### Values of band gap and formation energy across crystals that contain tin

Using VASP at the SCAN+rVV10 level, we calculated the band gap and formation energy of 13 crystals that contain tin. The table summarizes the results.

<table>
<tr><th>crystal</th><th>structure</th><th>band gap (eV)</th><th>formation energy (eV/atom)</th></tr>
<tr><td>SnSe</td><td>CsCl type</td><td>0.0</td><td>-0.08</td></tr>
<tr><td>SrCaSn2O6</td><td>P4/mmm</td><td>2.4</td><td>-2.47</td></tr>
<tr><td>PdSnS</td><td>Pca2_1</td><td>0.3</td><td>-0.62</td></tr>
<tr><td>Si2SnO6</td><td>C2</td><td>4.0</td><td>-2.56</td></tr>
<tr><td>Mg2GeSnP4</td><td>I-4</td><td>1.8</td><td>-0.37</td></tr>
<tr><td>CoSnPb</td><td>Ima2</td><td>0.0</td><td>0.23</td></tr>
<tr><td>CoSn2</td><td>I4/mcm</td><td>0.0</td><td>0.04</td></tr>
<tr><td>CdAg2SnTe4</td><td>I-42m</td><td>0.0</td><td>-0.17</td></tr>
<tr><td>CsSnBr3</td><td>Pnma</td><td>2.7</td><td>-1.51</td></tr>
<tr><td>Sn4TeS7</td><td>P3m1</td><td>1.0</td><td>-0.43</td></tr>
<tr><td>SiSnPb2P4</td><td>I-4</td><td>0.2</td><td>0.08</td></tr>
<tr><td>Si3Ge3SnC</td><td>P3m1</td><td>0.0</td><td>0.23</td></tr>
<tr><td>Mg2GeSnAs2P2</td><td>C2</td><td>1.4</td><td>-0.35</td></tr>
</table>

Crystals with a larger band gap tend to have a lower formation energy. Compared with CdAg2SnTe4, SiSnPb2P4 has a larger band gap, 0.2 eV against 0.0 eV, and nevertheless a higher formation energy, 0.08 eV/atom against -0.17 eV/atom. The comparison of Mg2GeSnP4 with PdSnS shows the same kind of deviation, as Mg2GeSnP4 has a larger band gap, 1.8 eV compared with 0.3 eV, and nevertheless a higher formation energy, -0.37 eV/atom compared with -0.62 eV/atom.